### Crystals of space group P3m1 and their mean nearest-neighbour distance, density and maximum atomic spin moment

Each of the 7 crystals of space group P3m1 below appears with its mean nearest-neighbour distance, density and maximum atomic spin moment, computed with PBEsol in SIESTA.

```
crystal    mean nearest-neighbour distance (Å)  density (g/cm³)  max. spin moment of an atom (μB)
MnZn5Te6                                 2.661            5.452                              4.64
NiPt2Rh                                  2.591           16.630                              0.86
Mn6TeSe4S                                2.509            4.413                              4.58
MnCoNi2                                  2.403            9.316                              1.06
MnMoAsP                                  2.375            7.490                              2.02
LaTiO3                                   2.154            6.040                              0.86
Zn5CuO6                                  1.961            5.756                              0.00
```

At 4.64 μB, the maximum atomic spin moment of MnZn5Te6 is the largest in the table, while Zn5CuO6 has the smallest, 0.00 μB. On the whole, the mean nearest-neighbour distance follows the maximum atomic spin moment, with a larger maximum atomic spin moment usually accompanied by a larger mean nearest-neighbour distance. Compared with NiPt2Rh, MnMoAsP has the larger maximum atomic spin moment (2.02 μB against 0.86 μB), but its mean nearest-neighbour distance, 2.375 Å, is smaller than the 2.591 Å of NiPt2Rh. Split by whether they contain manganese, the crystals give mean values of maximum atomic spin moment of 3.08 μB for the 4 that do and 0.57 μB for those that do not.